**Band gap, mean nearest-neighbour distance and formation energy for a set of crystals that contain cadmium**

The band gap, mean nearest-neighbour distance and formation energy in the following table were computed in the unnamed plane-wave code with PBE, for 8 crystals that contain cadmium. Band gaps calculated with PBE are usually smaller than measured ones.

| crystal | structure | band gap (eV) | mean nearest-neighbour distance (Å) | formation energy (eV/atom) |
|---|---|---|---|---|
| CdHg5SeS5 | Pm | 0.0 | 2.593 | -0.24 |
| CdHgSn2PbS5 | I4mm | 0.0 | 2.729 | -0.37 |
| CdHgS2 | Cm | 0.2 | 2.574 | -0.40 |
| ZnCdTeSe | R3m | 0.6 | 2.581 | -0.56 |
| MgCd4Te4S | Cm | 0.8 | 2.731 | -0.57 |
| RbKCd2O3 | R-3m | 0.0 | 2.428 | -0.78 |
| ZnCdPbO4 | Pmma | 0.0 | 2.091 | -1.07 |
| Cs2CdMoF6 | Fm-3m | 0.0 | 2.401 | -2.32 |

As a rule, a larger mean nearest-neighbour distance goes with a higher formation energy in this table, with some exceptions. MgCd4Te4S and CdHg5SeS5 go against this. The mean nearest-neighbour distance of MgCd4Te4S is larger (2.731 Å against 2.593 Å), but its formation energy is lower than that of CdHg5SeS5 (-0.57 eV/atom against -0.24 eV/atom). Of all the crystals here, MgCd4Te4S has the largest mean nearest-neighbour distance (2.731 Å), while ZnCdPbO4 has the smallest (2.091 Å).